Crystals of two elements: density and volume per atom

The following table gives the density and volume per atom for 8 crystals of two elements. Every entry is the result of a MACE-MPA-0 calculation performed with MACE 0.3.16.

| crystal | structure | density (g/cm³) | volume per atom (Å³) |
|---|---|---|---|
| GaPt | P2_13 | 14.451 | 15.21 |
| GeBi4 | I4/mmm | 10.149 | 29.73 |
| LuZr | P-3m1 | 8.470 | 26.09 |
| ZrV | Cmmm | 6.447 | 18.31 |
| Ti2Cd | I4/mmm | 6.290 | 18.32 |
| CuCl | rock salt | 4.825 | 17.03 |
| CaO2 | C2/c | 3.087 | 12.92 |
| TiO2 | Cmc2_1 | 1.777 | 24.88 |

For these crystals, density and volume per atom seem to vary independently of one another. In g/cm³, the density is 1.6605 times the ratio of the mean atomic mass in u to the volume per atom in Å³. The volume per atom ranges from 12.92 Å³ for CaO2 to 29.73 Å³ for GeBi4.